# Calculated maximum zone-centre phonon frequency without LO shift and formation energy for crystals that contain cobalt

The maximum zone-centre phonon frequency without LO shift and formation energy shown for these 9 crystals that contain cobalt come from WC calculations run in SIESTA.

```
crystal        structure  max. phonon at Γ, no LO shift (cm⁻¹)  formation energy (eV/atom)
Ta2Al3Co            R-3m                                563.13                       −0.40
LaCo3Si2          P6/mmm                                423.82                       −0.63
Al2CoCu           P4/mmm                                363.85                       −0.40
TaMnAlCo           F-43m                                341.95                       −0.40
NbMnAlCo           F-43m                                339.25                       −0.34
CoCuSn2             Pnnm                                272.09                        0.02
CoNiAu2Sn4          C2/m                                237.35                       −0.13
TiCoBi      half-Heusler                                229.45                       −0.24
HfCoBi      half-Heusler                                219.19                       −0.32
```

Crystals with a higher formation energy tend to have a lower maximum zone-centre phonon frequency without LO shift, though not in every case. One exception is CoCuSn2. It has a higher formation energy than HfCoBi, 0.02 eV/atom against −0.32 eV/atom, but a higher maximum zone-centre phonon frequency without LO shift, 272.09 cm⁻¹ against 219.19 cm⁻¹. Of the crystals listed, CoCuSn2 has the highest formation energy, at 0.02 eV/atom, and LaCo3Si2 the lowest, at −0.63 eV/atom.